Using FLEUR MaX-R8.1 with PBEsol, the minimum direct gaps were calculated for 6 crystals of space group P6_3/mmc, and the table below gives the values. Before these calculations, all structures were relaxed with rev-vdW-DF2. The mean atomic mass follows from the chemical formula alone and is not a result of the calculations.

| crystal | minimum direct gap (eV) | mean atomic mass (u) |
|---|---|---|
| WTe2 | 1.0 | 146.3 |
| MoTe2 | 1.0 | 117.0 |
| WSe2 | 1.5 | 113.9 |
| WS2 | 1.8 | 82.7 |
| MoS2 | 1.7 | 53.4 |
| BN | 3.5 | 12.4 |

- Replacing one element by the next one down its group, as in WS2 1.8 eV, WSe2 1.5 eV, WTe2 1.0 eV, lowers the minimum direct gap at each step.
- On the whole, a larger minimum direct gap goes with a lower mean atomic mass in this table.
- Compared with MoS2, WS2 has the larger minimum direct gap (1.8 eV against 1.7 eV). Even so, its mean atomic mass is higher: 82.7 u against 53.4 u.